The following table holds mean nearest-neighbour distance and density of states near the Fermi level of 6 crystals of space group Pm-3m that contain tin, as computed with r2SCAN in VASP. Mean atomic mass needs no calculation. The formula fixes it.

| crystal | mean nearest-neighbour distance (Å) | mean atomic mass (u) | DOS within 0.2 eV of the Fermi level (states/eV per atom) |
|---|---|---|---|
| MgSn3S4 | 2.8415 | 63.6 | 0.022 |
| ScSi4Sn3 | 2.8037 | 64.2 | 0.581 |
| ScSn3As4 | 2.8479 | 87.6 | 0.247 |
| Cd3SnO | 2.5255 | 94.4 | 0.349 |
| Sn | 3.0567 | 118.7 | 0.537 |
| Re3SnC | 2.2407 | 137.9 | 0.986 |

The density of states near the Fermi level and the mean atomic mass tend to rise together here: a higher density of states near the Fermi level usually comes with a higher mean atomic mass. ScSi4Sn3 and Cd3SnO do not fit the tendency. With the higher density of states near the Fermi level (0.581 states/eV per atom against 0.349 states/eV per atom), ScSi4Sn3 still has the lower mean atomic mass (64.2 u against 94.4 u). The density of states near the Fermi level spans from 0.022 states/eV per atom for MgSn3S4 to 0.986 states/eV per atom for Re3SnC.